Crystals of four elements: effective electron mass, band gap and effective hole mass

The table lists the effective electron mass, band gap and effective hole mass of 13 crystals of four elements. We calculate all values with SCAN in VASP. We first relax all structures with r2SCAN and then carry out the calculations on them.

| crystal | structure | electron mass (mₑ) | band gap (eV) | hole mass (mₑ) |
|---|---|---|---|---|
| K2SeOF4 | Cmcm | 2.51 | 5.52 | 6.4 |
| Si6GeSnO16 | C2 | 0.80 | 4.64 | 3.4 |
| LuYTa2O8 | P2 | 1.86 | 4.50 | 2.0 |
| TaNb2AsO10 | Pm | 0.74 | 0.60 | 1.7 |
| HgSiH2O4 | Pmc2_1 | 0.32 | 1.06 | 1.6 |
| MgZrAl2O6 | R32 | 0.74 | 4.36 | 0.9 |
| LaScB2S6 | R-3 | 1.07 | 2.30 | 0.7 |
| AlGaInN3 | I4mm | 0.49 | 0.42 | 0.7 |
| Sc3Al3Ga2N8 | Cm | 0.70 | 1.92 | 0.5 |
| Y2Sc2AlN5 | C2/m | 0.30 | 0.69 | 0.4 |
| AlGa2InP4 | Amm2 | 0.20 | 1.59 | 0.3 |
| Ca4BiAsO | Cmcm | 0.26 | 1.25 | 0.3 |
| Ca8Bi3AsO2 | Amm2 | 0.24 | 1.19 | 0.2 |

At 2.51 mₑ, the effective electron mass of K2SeOF4 is the largest effective electron mass in the table. The smallest effective electron mass belongs to AlGa2InP4, with 0.20 mₑ. As a rule, the table shows a larger effective electron mass for crystals whose effective hole mass is larger. Compared with LaScB2S6, TaNb2AsO10 goes against the trend. It has a larger effective hole mass, 1.7 mₑ instead of 0.7 mₑ, and still its effective electron mass of 0.74 mₑ is smaller than the 1.07 mₑ of LaScB2S6. HgSiH2O4 and Sc3Al3Ga2N8 also break the trend. The effective hole mass of HgSiH2O4 is larger (1.6 mₑ versus 0.5 mₑ), yet HgSiH2O4 has a smaller effective electron mass, 0.32 mₑ against 0.70 mₑ.